Titanium-doped crystals: substitution energy and change in volume per atom

Here are 10 titanium-doped crystals. We calculated their substitution energy and change in volume per atom with PET-OMat-S, using UPET.

| crystal | crystal structure | defect | substitution energy (eV) | change in volume (%) |
|---|---|---|---|---|
| SrCaZr2Al8 | R3m | Ti-doped, cell of 48 atoms | 0.8 | −0.43 |
| Sc5GaN6 | P-3m1 | Ti-doped, cell of 48 atoms | 0.3 | −0.80 |
| WMoN2 | P6_3/mmc | Ti-doped, cell of 32 atoms | −3.1 | −0.35 |
| TaPd3 | I4/mmm | Ti-doped, cell of 36 atoms | −0.7 | −0.24 |
| HfO2 | P4_2/nmc | Ti-doped, cell of 24 atoms | 1.8 | −2.27 |
| NbP | I4_1md | Ti-doped, cell of 36 atoms | −0.2 | −0.20 |
| Hf2Ta3NbN6 | P-6m2 | Ti-doped, cell of 48 atoms | −1.2 | −0.43 |
| ScHf3 | P6_3/mmc | Ti-doped, cell of 24 atoms | 0.2 | −1.13 |
| Zr3HfO8 | Amm2 | Ti-doped, cell of 24 atoms | 1.4 | −2.32 |
| W2B | I4/mcm | Ti-doped, −2% biaxial strain in the (001) plane, cell of 24 atoms | −1.1 | −0.14 |

Which crystal has the largest change in volume per atom? That's Ti-doped W2B, at −0.14 %. The smallest belongs to Ti-doped Zr3HfO8, at −2.32 %. Now compare the substitution energy with the change in volume per atom. A higher substitution energy mostly comes with a smaller change in volume per atom.

Here's an exception. The substitution energy of Ti-doped NbP, −0.2 eV, is higher than the −1.2 eV of Ti-doped Hf2Ta3NbN6. Even so, the change in volume per atom of Ti-doped NbP is larger: −0.20 %, where Ti-doped Hf2Ta3NbN6 has −0.43 %. One more case is Ti-doped SrCaZr2Al8 against Ti-doped ScHf3. The substitution energy goes 0.8 eV for Ti-doped SrCaZr2Al8 and 0.2 eV for Ti-doped ScHf3. The change in volume per atom goes −0.43 % for Ti-doped SrCaZr2Al8 and −1.13 % for Ti-doped ScHf3. So Ti-doped SrCaZr2Al8 has the higher substitution energy, but its change in volume per atom is larger. Now group them. Crystals that contain hafnium: 4 of them, mean change in volume per atom −1.54 %. All the others: mean change in volume per atom −0.36 %.

These are neutral defects. Any atom added or removed comes from or goes to the pure element.